### Point defects in crystals that contain cobalt: change in volume per atom and distance to the site's neighbours

Consider 12 point defects in crystals that contain cobalt. For each of them, change in volume per atom and distance to the site's neighbours were calculated with SevenNet-0, using SevenNet, and the results are collected in the table.

\begin{tabular}{lrrrr}
\hline
crystal & crystal structure & defect & change in volume (\%) & mean distance to neighbours (Å) \\
\hline
Co3NiSi8 & I4/mmm & Fe-doped, cell of 48 atoms & 0.012 & 2.35 \\
Fe3CoNi2 & P3m1 & 16.7\% Pt & 3.036 & 2.65 \\
Co2Cu & P-3m1 & 12.5\% Fe & 0.411 & 2.54 \\
TiCo3 & Cu3Au type & Mo-doped, cell of 32 atoms & -0.103 & 2.53 \\
TaCo2 & P6\_3/mmc & Ru-doped, cell of 36 atoms & 0.935 & 2.43 \\
Al4Co & R-3m & 25\% Mn & 0.690 & 2.54 \\
FeCo & CsCl type & Ga-doped, cell of 32 atoms & 1.102 & 2.47 \\
Co2Pd & CdI2 type & 25\% Ga, −1\% biaxial strain in the (0001) plane & 1.526 & 2.59 \\
Al4Co3Ni & Im-3m & B-doped, cell of 32 atoms & -1.276 & 2.44 \\
CoNiTe2 & P-3m1 & 8.33\% Sb & -0.375 & 2.64 \\
TaCo4Mo & F-43m & V-doped, cell of 24 atoms & -0.815 & 2.78 \\
TiCo2 & cubic Laves & V-doped, cell of 24 atoms & -0.532 & 2.76 \\
\hline
\end{tabular}

Comparing change in volume per atom with distance to the site's neighbours row by row, no consistent pattern appears. At the top of the range stands V-doped TaCo4Mo, with a distance to the site's neighbours of 2.78 Å. At the bottom stands Fe-doped Co3NiSi8, with 2.35 Å.